Films with (11-20) faces: calculated density of states near the Fermi level, band gap and mean nearest-neighbour distance

For 12 films with (11-20) faces, the density of states near the Fermi level, band gap and mean nearest-neighbour distance were calculated with LDA using Quantum ESPRESSO, and the results are collected in the table below.

```
crystal,crystal structure,film,DOS within 0.2 eV of the Fermi level (states/eV per atom),band gap (eV),mean nearest-neighbour distance (Å)
HfTaN2(11-20),P-6m2,9.0 Å,0.479,0.0,2.114
TaNbN2(11-20),P-6m2,8.8 Å,0.485,0.0,2.127
Ba3Sr2Si10(11-20),–,"10 Å, Sr at the surface",0.344,0.0,2.699
TiWCN(11-20),P3m1,8.6 Å,0.670,0.0,2.060
Sn2AsI(11-20),R-3m,8.5 Å,0.157,0.0,2.835
Ti3NbN4(11-20),R-3m,6.0 Å,0.539,0.0,1.984
TiVCN(11-20),R3m,7.3 Å,0.547,0.0,1.945
PdSb(11-20),NiAs type,6.1 Å,0.647,0.0,2.631
AgAu2Sn(11-20),P-6m2,8.3 Å,0.301,0.0,2.707
NiPd(11-20),R-3m,5.3 Å,1.708,0.0,2.438
Ba3La2Si10(11-20),–,"10 Å, La at the surface",0.457,0.0,2.684
TiMoN2(11-20),P-6m2,5.7 Å,0.893,0.0,1.992
```

The largest mean nearest-neighbour distance in the table belongs to Sn2AsI(11-20), at 2.835 Å, and the smallest to TiVCN(11-20), at 1.945 Å. As a rule, though not in every case, the density of states near the Fermi level is lower where the mean nearest-neighbour distance is larger.

The tendency does not hold for NiPd(11-20) and Ti3NbN4(11-20). The mean nearest-neighbour distance is 2.438 Å for NiPd(11-20) and 1.984 Å for Ti3NbN4(11-20), while the density of states near the Fermi level is 1.708 states/eV per atom and 0.539 states/eV per atom respectively, so the density of states near the Fermi level of NiPd(11-20) is higher. PdSb(11-20) and HfTaN2(11-20) provide a further counter-example. The mean nearest-neighbour distance is larger for PdSb(11-20) than for HfTaN2(11-20), at 2.631 Å and 2.114 Å respectively, whereas the density of states near the Fermi level of PdSb(11-20) (0.647 states/eV per atom) is higher than that of HfTaN2(11-20) (0.479 states/eV per atom).